# Crystals of space group P3m1: mean nearest-neighbour distance, shear modulus and elastic constant C33

Calculations with MACE-MPA-0 in MACE gave the mean nearest-neighbour distance, shear modulus and elastic constant C33 of the 17 crystals of space group P3m1 in this table.

| crystal | mean nearest-neighbour distance (Å) | shear modulus (GPa) | C33 (GPa) |
|---|---|---|---|
| NdYO3 | 2.33 | 30.9 | 149 |
| NiAuPdSn | 2.55 | 15.6 | 167 |
| Ge2Sn | 2.56 | 23.7 | 100 |
| MgGeBiN | 2.16 | 11.2 | 49 |
| Mg8Hg4TeSe4S7 | 2.55 | 14.3 | 74 |
| GaBP2 | 2.08 | 46.2 | 249 |
| BaCaAl4Si2Pb2 | 2.71 | 13.9 | 64 |
| MnCoPd | 2.51 | 49.7 | 281 |
| Co5Ru3 | 2.50 | 116.7 | 413 |
| Al3In3AsP5 | 2.46 | 34.3 | 144 |
| Si5Ge5C2 | 2.16 | 33.0 | 175 |
| GaAlSb2 | 2.69 | 25.7 | 99 |
| TiCrC | 2.02 | 85.0 | 320 |
| Al3Ga3AsP5 | 2.39 | 42.2 | 181 |
| GdLuO3 | 2.26 | 36.6 | 187 |
| AlIn2Bi3 | 2.86 | 11.2 | 52 |
| In2NiCu2Au | 2.68 | 22.8 | 188 |

Crystals with a higher shear modulus mostly have a higher elastic constant C33. The tendency does not hold for Al3In3AsP5 against In2NiCu2Au. With a shear modulus of 34.3 GPa against 22.8 GPa, Al3In3AsP5 still has an elastic constant C33 of 144 GPa, which is lower than the 188 GPa of In2NiCu2Au. Those that contain aluminium, 5 in all, average 108 GPa in elastic constant C33. The remaining crystals average 196 GPa.